### Table of crystals of space group P-6 that contain nitrogen with basal-plane Drude plasma energy and lattice parameter c

I computed basal-plane Drude plasma energy and lattice parameter c for 6 crystals of space group P-6 that contain nitrogen with PBEsol, using the unnamed code. The results are in the table.

```json
[
  {"crystal": "Ta2NbN3", "basal-plane Drude plasma energy (eV)": 3.2, "c (Å)": 2.896},
  {"crystal": "Ta2WN3", "basal-plane Drude plasma energy (eV)": 4.6, "c (Å)": 2.886},
  {"crystal": "Ta2MoN3", "basal-plane Drude plasma energy (eV)": 4.3, "c (Å)": 2.881},
  {"crystal": "HfTaVN3", "basal-plane Drude plasma energy (eV)": 2.9, "c (Å)": 2.848},
  {"crystal": "ZrTaVN3", "basal-plane Drude plasma energy (eV)": 2.9, "c (Å)": 2.845},
  {"crystal": "TaNbVN3", "basal-plane Drude plasma energy (eV)": 2.9, "c (Å)": 2.808}
]
```

I split the table: 3 crystals contain vanadium, with a mean basal-plane Drude plasma energy of 2.9 eV. The rest have a mean of 4.0 eV. Crystals with a higher basal-plane Drude plasma energy mostly have a larger lattice parameter c too. Compare Ta2WN3 and Ta2NbN3. The basal-plane Drude plasma energy of Ta2WN3 is higher (4.6 eV against 3.2 eV), but its lattice parameter c, 2.886 Å, is smaller than that of Ta2NbN3, 2.896 Å.